Each of the 9 point defects in crystals that contain oxygen in the table was calculated with PBEsol in Quantum ESPRESSO, and the table gives the resulting gap between filled and empty levels and outward shift of the neighbours.

| crystal | crystal structure | defect | gap between filled and empty levels (eV) | mean outward shift of neighbours (Å) |
|---|---|---|---|---|
| AgAuO | Cmme | O vacancy, cell of 23 atoms | 0.81 | -0.39 |
| LiAlO2 | P4_12_12 | Al-on-Li antisite, cell of 32 atoms | 1.51 | -0.09 |
| AlGa2InO6 | R3 | In-on-Al antisite, cell of 40 atoms | 2.55 | 0.17 |
| NaTlO2 | R-3m | Na-on-Tl antisite, cell of 28 atoms | 0.00 | 0.12 |
| SiGeO4 | I-4 | Ge vacancy, cell of 29 atoms | 3.27 | -0.32 |
| BaSrMn2O6 | P6_3/mmc | Mn vacancy, cell of 39 atoms | 0.00 | 0.14 |
| FeH2SO5 | C2/c | O vacancy (next to 2 H), cell of 35 atoms | 0.02 | -0.74 |
| SiGeS2O2 | C2 | Si-on-Ge antisite (next to 4 O), cell of 24 atoms | 2.31 | -0.13 |
| NaLiNb2O6 | R3 | Li vacancy, cell of 39 atoms | 0.00 | 0.12 |

In this table, outward shift of the neighbours and gap between filled and empty levels show no clear relation to each other.